Computed mean nearest-neighbour distance, formation energy and density of states near the Fermi level for crystals that contain tellurium

This table lists the mean nearest-neighbour distance, formation energy and density of states near the Fermi level of 13 crystals that contain tellurium, calculated with PBE+rVV10L in VASP 6.6.1. The mean atomic mass isn't a calculated result. It follows directly from the formula.

| crystal | structure | mean nearest-neighbour distance (Å) | formation energy (eV/atom) | DOS within 0.2 eV of the Fermi level (states/eV per atom) | mean atomic mass (u) |
|---|---|---|---|---|---|
| TiTeO | P3m1 | 2.280 | −1.7119 | 0.7 | 63.82 |
| IrTeO | P3m1 | 2.363 | −0.0160 | 1.1 | 111.94 |
| ReTeS | P6_3mc | 2.511 | −0.0584 | 0.8 | 115.29 |
| ReWTe2Se2 | P3m1 | 2.601 | −0.0918 | 0.6 | 130.53 |
| TiWTe2Se2 | P3m1 | 2.624 | −0.5275 | 0.4 | 107.47 |
| TaWTe2Se2 | P3m1 | 2.644 | −0.4003 | 0.5 | 129.66 |
| TiMoTe2Se2 | P-6m2 | 2.663 | −0.5664 | 0.5 | 92.83 |
| NbMoTe2Se2 | P-6m2 | 2.681 | −0.4952 | 0.8 | 100.33 |
| Nb2Te3Se | P3m1 | 2.741 | −0.5321 | 1.1 | 107.93 |
| PtSnTe4 | P3m1 | 2.853 | −0.2528 | 0.4 | 137.36 |
| SnTeSe | P-3m1 | 2.884 | −0.1398 | 0.5 | 108.43 |
| MoSnTe2Se2 | P-6m2 | 2.915 | −0.2716 | 0.3 | 104.63 |
| TiSn2Te6 | P-3m1 | 2.919 | −0.2746 | 0.6 | 116.77 |

IrTeO comes out on top for formation energy with −0.0160 eV/atom, while TiTeO sits at the bottom with −1.7119 eV/atom. In most cases, the crystals with a higher mean atomic mass also show a higher formation energy. TaWTe2Se2 doesn't follow this tendency: its mean atomic mass is higher than that of SnTeSe (129.66 u against 108.43 u), yet its formation energy is lower (−0.4003 eV/atom against −0.1398 eV/atom).